The table below lists 14 films with (11-20) faces that contain carbon together with their work function and density of states near the Fermi level, all of which were calculated with LDA in SIESTA 5.4.2. Before these calculations, the crystal structures had been relaxed with a different method, namely PBEsol.

| crystal | crystal structure | film | work function (eV) | DOS within 0.2 eV of the Fermi level (states/eV per atom) |
|---|---|---|---|---|
| SiGe2C(11-20) | P3m1 | 3.5 Å | 4.6 | 0.128 |
| VSiC2(11-20) | R3m | 4.6 Å | 4.9 | 0.413 |
| Zr2Hf2C3N(11-20) | R-3m | 8.2 Å | 3.3 | 0.282 |
| K2Sn2TeC(11-20) | P3m1 | 3.8 Å | 2.9 | 0.602 |
| Si2GeC(11-20) | P3m1 | 8.5 Å | 4.5 | 0.175 |
| Zr3NbW2C6(11-20) | – | 9 Å, Nb at the surface | 3.3 | 0.515 |
| Si5Ge4C(11-20) | R3m | 5.6 Å | 4.8 | 0.330 |
| HfTiC(11-20) | R3m | 7.9 Å | 2.9 | 0.867 |
| Ti2CN(11-20) | R-3m | 4.5 Å | 3.9 | 0.427 |
| Hf2Ti2C3N(11-20) | R-3m | 4.7 Å | 3.7 | 0.433 |
| NbSi2C3(11-20) | P3m1 | 4.7 Å | 4.5 | 0.239 |
| Zr3W2MoC6(11-20) | – | 9 Å, Mo at the surface | 3.6 | 0.589 |
| Si3Ge2C(11-20) | P3m1 | 7.3 Å | 4.8 | 0.229 |
| ZrWC2(11-20) | – | 9 Å, W at the surface | 3.7 | 0.549 |

Averaged over the 6 crystals that contain silicon, the work function comes to 4.7 eV. The remaining crystals give a mean of 3.4 eV. On the whole, the density of states near the Fermi level and the work function move in opposite directions: where the density of states near the Fermi level is higher, the work function is mostly smaller, with some exceptions. Compare VSiC2(11-20) with Si2GeC(11-20): VSiC2(11-20) has the higher density of states near the Fermi level, 0.413 states/eV per atom against 0.175 states/eV per atom, while its work function of 4.9 eV is larger than the 4.5 eV of Si2GeC(11-20).